**Mean nearest-neighbour distance, density and formation energy across crystals of two elements**

We calculate the mean nearest-neighbour distance, density and formation energy of 19 crystals of two elements with SevenNet-l3i5, running SevenNet, and collect the results in this table. The mean atomic mass does not come from the calculations. It follows directly from the formula.

```
crystal           mean atomic mass (u)  mean nearest-neighbour distance (Å)  density (g/cm³)  formation energy (eV/atom)
HfO2 (Pbca)                      70.16                               2.1066             9.97                       -3.55
YNi3 (R-3m)                      66.25                               2.5529             7.62                       -0.42
TaAl2 (Cmmm)                     78.30                               2.7577             7.97                       -0.32
TeO3 (R-3c)                      43.90                               1.9509             6.00                       -0.80
Si3C7 (R3m)                      16.83                               1.6352             3.17                        0.45
TiH2 (fluorite)                  16.63                               1.9160             3.82                       -0.49
Si5Ge (P3m1)                     35.51                               2.3801             2.82                        0.01
Al2O3 (R3m)                      20.39                               1.8844             3.64                       -2.93
IrRu11 (Pmm2)                   108.67                               2.6667            12.90                       -0.01
Mg5Al3 (Amm2)                    25.31                               2.9942             2.09                        0.01
MgBi2 (P6/mmm)                  147.42                               3.2811             8.00                        0.07
RuSi (WC type)                   64.58                               2.4667             7.99                       -0.57
Si5Ge11 (Pm)                     58.71                               2.4282             4.30                        0.02
TiO2 (P6_222)                    26.62                               1.8236             2.19                       -3.01
Na3N (P6/mmm)                    20.74                               2.4826             1.67                        0.23
Ni5Pd (P-6m2)                    66.65                               2.4827             9.43                        0.05
MnPd3 (I4/mmm)                   93.55                               2.7788            10.16                       -0.24
InSe (rock salt)                 96.90                               2.9678             6.16                       -0.43
MnNi3 (I4/mmm)                   57.75                               2.5071             8.55                       -0.10
```

Crystals with a higher density mostly have a higher mean atomic mass as well. MnNi3 breaks the pattern relative to InSe. Its density is higher (8.55 g/cm³ against 6.16 g/cm³), while its mean atomic mass is lower (57.75 u against 96.90 u). The heavier atoms of InSe would raise its density, but each occupies 26.1 Å³, while each atom of MnNi3 occupies 11.2 Å³. That difference in volume makes InSe the less dense crystal. TiH2 and Mg5Al3 give another counterexample. Compared with Mg5Al3, TiH2 shows a higher density (3.82 g/cm³ versus 2.09 g/cm³) together with a lower mean atomic mass (16.63 u versus 25.31 u). More room per atom explains why Mg5Al3 falls below TiH2 in density even with heavier atoms: the volume per atom is 20.1 Å³ for Mg5Al3 and 7.2 Å³ for TiH2.